# Table of shear modulus and maximum zone-centre phonon frequency without LO shift for crystals of space group Cm

Here you find calculated shear modulus and maximum zone-centre phonon frequency without LO shift for 9 crystals of space group Cm. The method is Stillinger-Weber, and the program is LAMMPS 22 Jul 2025.

```json
[
  {"crystal": "Zn2Cd2TeSe3", "shear modulus (GPa)": 28.88, "max. phonon at Γ, no LO shift (cm⁻¹)": 307},
  {"crystal": "Zn5Cd5Se8S2", "shear modulus (GPa)": 32.11, "max. phonon at Γ, no LO shift (cm⁻¹)": 419},
  {"crystal": "Zn2Hg3Se2S3", "shear modulus (GPa)": 22.07, "max. phonon at Γ, no LO shift (cm⁻¹)": 426},
  {"crystal": "Cd4HgS5", "shear modulus (GPa)": 37.70, "max. phonon at Γ, no LO shift (cm⁻¹)": 378},
  {"crystal": "ZnCd2Te3", "shear modulus (GPa)": 20.58, "max. phonon at Γ, no LO shift (cm⁻¹)": 259},
  {"crystal": "Cd7HgSe8", "shear modulus (GPa)": 29.52, "max. phonon at Γ, no LO shift (cm⁻¹)": 257},
  {"crystal": "Zn6Te5S", "shear modulus (GPa)": 25.45, "max. phonon at Γ, no LO shift (cm⁻¹)": 404},
  {"crystal": "Cd5HgTe5S", "shear modulus (GPa)": 20.97, "max. phonon at Γ, no LO shift (cm⁻¹)": 340},
  {"crystal": "Cd3Hg3SeS5", "shear modulus (GPa)": 30.77, "max. phonon at Γ, no LO shift (cm⁻¹)": 368}
]
```

ZnCd2Te3 has the lowest shear modulus of all entries. Cd4HgS5 has the highest shear modulus. Maximum zone-centre phonon frequency without LO shift and shear modulus seem unrelated in this set of crystals. Neither follows the other in a clear way. 4 crystals in the table contain tellurium. Their mean shear modulus is 23.97 GPa. For the others, the mean is 30.43 GPa. Similar maximum zone-centre phonon frequency without LO shift does not mean similar shear modulus. ZnCd2Te3 has 259 cm⁻¹ and Cd7HgSe8 has 257 cm⁻¹. But the shear modulus is 20.58 GPa for ZnCd2Te3 and 29.52 GPa for Cd7HgSe8.